This page collects the formation energy, minimum optical phonon frequency and volume per atom of 14 crystals of space group P4/nmm, as calculated with r2SCAN in VASP.

```
crystal   formation energy (eV/atom)  min. optical phonon at Γ (cm⁻¹)  volume per atom (Å³)
MoSiAs                        -0.255                              126                  15.4
TiAl                          -0.193                              114                  16.3
TaMoN                         -0.893                              113                  12.4
NbSiAs                        -0.650                              101                  16.2
RbCdP                         -0.450                               71                  27.7
ThAl2Au2                      -0.788                               61                  20.1
ThSbS                         -1.543                               60                  25.2
CsCdP                         -0.457                               58                  30.1
ThSbSe                        -1.458                               57                  27.0
ThSbTe                        -1.222                               55                  30.3
CuBiSeO                       -0.741                               42                  17.3
LaCuSeO                       -2.262                               34                  18.1
KCdBi                         -0.433                               27                  34.0
KCdSb                         -0.518                               26                  32.2
```

- Of all the entries, MoSiAs comes out with the highest minimum optical phonon frequency (126 cm⁻¹) and KCdSb with the lowest minimum optical phonon frequency (26 cm⁻¹).
- There is a general tendency here: where the minimum optical phonon frequency is higher, the volume per atom is usually smaller.
- One exception is RbCdP against CuBiSeO: RbCdP has the higher minimum optical phonon frequency (71 cm⁻¹ against 42 cm⁻¹), yet its volume per atom is larger, at 27.7 Å³ compared with 17.3 Å³.
- Taking only the 4 crystals that contain cadmium, the mean minimum optical phonon frequency is 46 cm⁻¹. For the others it is 76 cm⁻¹.
- The minimum optical phonon frequency decreases step by step along ThSbS 60 cm⁻¹, ThSbSe 57 cm⁻¹, ThSbTe 55 cm⁻¹, in which one element is replaced by the one below it in the same group.